### Calculated band gap, density and mean nearest-neighbour distance of crystals of space group P-3m1 that contain arsenic

This table records the band gap, density and mean nearest-neighbour distance calculated for 11 crystals of space group P-3m1 that contain arsenic. SIESTA was used with PBEsol throughout.

\begin{tabular}{lrrr}
\hline
crystal & band gap (eV) & density (g/cm³) & mean nearest-neighbour distance (Å) \\
\hline
SrHg2As2 & 0.000 & 8.368 & 2.8079 \\
CoNiAs2 & 0.000 & 8.069 & 2.3996 \\
BaPb2As2 & 0.000 & 7.200 & 3.0105 \\
BaCd2As2 & 0.322 & 6.347 & 2.8445 \\
V4AsPC2 & 0.000 & 6.130 & 2.1591 \\
SrCd2As2 & 0.256 & 6.083 & 2.8078 \\
SrCu2As2 & 0.000 & 5.937 & 2.5464 \\
CaZn2As2 & 0.543 & 5.196 & 2.6139 \\
SrMg2As2 & 1.387 & 3.811 & 2.7858 \\
Mg3As2 & 0.862 & 3.456 & 2.6852 \\
CaMg2As2 & 1.246 & 3.413 & 2.7359 \\
\hline
\end{tabular}

In most cases, a larger band gap went with a lower density. One counterexample was BaCd2As2, whose band gap of 0.322 eV was larger than that of SrCu2As2, at 0.000 eV. Its density, 6.347 g/cm³, was nevertheless higher than the 5.937 g/cm³ found for SrCu2As2. Splitting the table into the 3 crystals that contain magnesium and the rest gave mean band gaps of 1.165 eV and 0.140 eV.